Table of formation energy and maximum zone-centre phonon frequency without LO shift for crystals that contain oxygen

Below are the formation energy and maximum zone-centre phonon frequency without LO shift of 8 crystals that contain oxygen. Each value was computed with SevenNet-0+D3(BJ) in SevenNet.

| crystal | structure | formation energy (eV/atom) | max. phonon at Γ, no LO shift (cm⁻¹) |
|---|---|---|---|
| LiTaO2 | P6_3/mmc | -2.4214 | 784.13 |
| KLaZr2O6 | Amm2 | -3.2467 | 752.51 |
| SnSiO4 | P2 | -2.1180 | 1030.34 |
| LuNbO4 | P-4m2 | -3.0463 | 656.25 |
| SiSnCO6 | P2 | -1.6834 | 1185.26 |
| Zr2TiPb3O9 | Pm | -2.4672 | 717.75 |
| BaMgS2O7 | Ama2 | -1.9011 | 1158.51 |
| La2YTaO7 | Cmmm | -3.4154 | 703.32 |

The maximum zone-centre phonon frequency without LO shift ranges from 656.25 cm⁻¹ for LuNbO4 to 1185.26 cm⁻¹ for SiSnCO6. As a rule, a higher formation energy goes with a higher maximum zone-centre phonon frequency without LO shift, though not in every case. LuNbO4 and KLaZr2O6 run against this tendency. Although the formation energy of LuNbO4 is higher, -3.0463 eV/atom as against -3.2467 eV/atom, its maximum zone-centre phonon frequency without LO shift (656.25 cm⁻¹) is lower than that of KLaZr2O6 (752.51 cm⁻¹).